Using MACE, we computed the Young's modulus and elastic constant C33 of 8 crystals of space group R3m at the MACE-MPA-0 level. The results are listed in the table.

```
crystal      Young's modulus (GPa)  C33 (GPa)
HfTi4Nb2N7                   346.8        394
CoNi2Cu                      222.2        345
ZrHfSn2O6                    120.9        147
Fe3GeSn                      110.8        154
Al3GaIn3P7                    94.0        147
Ga7As3PN3                     86.0        147
Zn3Cd2Se2S3                   55.8        107
MgGeSeC                       37.3         96
```

The elastic constant C33 and the Young's modulus are positively correlated: where the elastic constant C33 is higher, the Young's modulus is usually higher too. Comparing Fe3GeSn and ZrHfSn2O6 shows a deviation from this behaviour, since Fe3GeSn combines a higher elastic constant C33 (154 GPa against 147 GPa) with a Young's modulus that is lower (110.8 GPa against 120.9 GPa).